### A table of crystals that contain phosphorus and their density and formation energy

For a first look at crystals that contain phosphorus, the table shows the density and formation energy of 13 of them, as calculated with PET-OMat-S in UPET. Unlike the other columns, the mean atomic mass is not calculated from the crystal structure but from the formula alone.

| crystal | structure | density (g/cm³) | mean atomic mass (u) | formation energy (eV/atom) |
|---|---|---|---|---|
| In2BSb2P | P3m1 | 5.4 | 85.82 | 0.211 |
| ZnP3 | R-3m | 3.7 | 39.58 | 0.028 |
| Sn4P3 | R-3m | 5.5 | 81.11 | -0.053 |
| CoCu2AuP2 | Pmn2_1 | 8.6 | 74.16 | -0.056 |
| In7As3P4 | R3m | 4.9 | 82.31 | -0.225 |
| AlBP2 | P1 | 2.6 | 24.93 | -0.262 |
| Ga4SbAs2P | P1 | 4.9 | 72.68 | -0.275 |
| Ga5BP6 | Cm | 4.0 | 45.44 | -0.342 |
| AlP | rock salt | 3.0 | 28.98 | -0.345 |
| Al2Ga2P3N | Fmm2 | 3.5 | 37.54 | -0.535 |
| Al4AsP3 | P6_3mc | 2.7 | 34.47 | -0.587 |
| Al4AsP3 | Pm | 2.7 | 34.47 | -0.588 |
| AlBPN | R3m | 3.0 | 20.69 | -0.785 |

- Crystals with a higher density mostly have a higher mean atomic mass as well.
- Here is one case that does not fit: the density is 8.6 g/cm³ for CoCu2AuP2 and 5.4 g/cm³ for In2BSb2P, while the mean atomic mass is 74.16 u for CoCu2AuP2 and 85.82 u for In2BSb2P, so CoCu2AuP2 has the lower mean atomic mass of the two.
- In2BSb2P has the heavier atoms but also the larger volume per atom, 26.626 Å³ compared with 14.328 Å³ for CoCu2AuP2. The extra room explains why In2BSb2P ends up the less dense of the two.
- We find the same kind of exception for AlBPN and Al4AsP3 (P6_3mc). With 3.0 g/cm³, AlBPN has the higher density, while Al4AsP3 (P6_3mc) has 2.7 g/cm³. The mean atomic mass of AlBPN, however, is lower: 20.69 u against 34.47 u for Al4AsP3 (P6_3mc).
- Although its atoms are heavier, Al4AsP3 (P6_3mc) is less dense than AlBPN. The reason is the volume per atom: 21.495 Å³ for Al4AsP3 (P6_3mc) against 11.631 Å³ for AlBPN. Since density is mean atomic mass over volume per atom, that is all there is to it.
- We can split the table into two groups: 6 crystals that contain aluminium, with a mean density of 2.9 g/cm³, and the rest, with a mean of 5.3 g/cm³.
- Of all the crystals in the table, CoCu2AuP2 has the highest density, 8.6 g/cm³, and AlBP2 has the lowest, 2.6 g/cm³.